## Shear modulus and bulk modulus of crystals that contain oxygen

In this section I turn to 9 crystals that contain oxygen. Their shear modulus and bulk modulus, as listed below, come from calculations with SG4 that I carried out in VASP.

| crystal | structure | shear modulus (GPa) | bulk modulus (GPa) |
|---|---|---|---|
| Ba2Cu2O3 | C2/m | 17.52 | 49 |
| InO | I4/mmm | 21.67 | 91 |
| AlIn3O4 | Amm2 | 22.69 | 95 |
| SnO2 | Pbca | 71.35 | 164 |
| Ca2MgO3 | P-3m1 | 79.69 | 124 |
| Mg2AlGa3O8 | R-3m | 81.85 | 180 |
| Mg2Al3GaO8 | R-3m | 93.03 | 188 |
| SrGeO3 | cubic perovskite | 126.97 | 178 |
| ReO3 | ReO3 type | 131.31 | 258 |

Of the crystals in the table, ReO3 has the highest shear modulus, 131.31 GPa, and Ba2Cu2O3 the lowest, 17.52 GPa. On the whole, crystals with a higher shear modulus also have a higher bulk modulus, although the rule is not without exceptions. I note an exception in Ca2MgO3 and SnO2. Although Ca2MgO3 has a higher shear modulus (79.69 GPa) than SnO2 (71.35 GPa), its bulk modulus of 124 GPa is lower than the 164 GPa found for SnO2.